For 11 films with (100) faces that contain tin we calculated the surface energy and mean nearest-neighbour distance with PET-OMat-S in UPET. The values are set out in the following table.

<table>
<tr><th>crystal</th><th>crystal structure</th><th>film</th><th>surface energy (J/m²)</th><th>mean nearest-neighbour distance (Å)</th></tr>
<tr><td>Li2Sn5(100)</td><td>P4/mbm</td><td>15.2 Å</td><td>0.41</td><td>3.01</td></tr>
<tr><td>Sn(100)</td><td>I4_1/amd</td><td>5.9 Å</td><td>0.28</td><td>2.99</td></tr>
<tr><td>GaSn(100)</td><td>I-4m2</td><td>8.3 Å</td><td>0.36</td><td>2.83</td></tr>
<tr><td>LaCu2Sn2(100)</td><td>P4/nmm</td><td>4.5 Å</td><td>0.85</td><td>2.70</td></tr>
<tr><td>ScSnSe2I(100)</td><td>I-4m2</td><td>9.0 Å</td><td>0.14</td><td>2.67</td></tr>
<tr><td>La2Ni2Sn(100)</td><td>P4/mbm</td><td>7.5 Å</td><td>0.93</td><td>2.64</td></tr>
<tr><td>VRh2Sn(100)</td><td>I4/mmm</td><td>4.0 Å</td><td>1.59</td><td>2.63</td></tr>
<tr><td>BaSn2PbO6(100)</td><td>I-42m</td><td>11.7 Å</td><td>0.91</td><td>2.17</td></tr>
<tr><td>BaSrTiSnO6(100)</td><td>I-4</td><td>8.5 Å</td><td>0.90</td><td>2.07</td></tr>
<tr><td>Si4Ge2SnC3(100)</td><td>I-4m2</td><td>6.9 Å</td><td>1.14</td><td>2.01</td></tr>
<tr><td>SiGeSnN4(100)</td><td>P2_1/m</td><td>14.2 Å</td><td>1.64</td><td>1.82</td></tr>
</table>

Crystals whose surface energy is higher mostly show a smaller mean nearest-neighbour distance. This does not hold for every pair. Li2Sn5(100) has the higher surface energy (0.41 J/m² against 0.14 J/m² for ScSnSe2I(100)), yet its mean nearest-neighbour distance is larger: 3.01 Å against 2.67 Å. The comparison of La2Ni2Sn(100) with BaSrTiSnO6(100) also runs counter to the pattern. The surface energy is higher for La2Ni2Sn(100) (0.93 J/m² against 0.90 J/m²), whereas the mean nearest-neighbour distance of La2Ni2Sn(100) is larger (2.64 Å against 2.07 Å).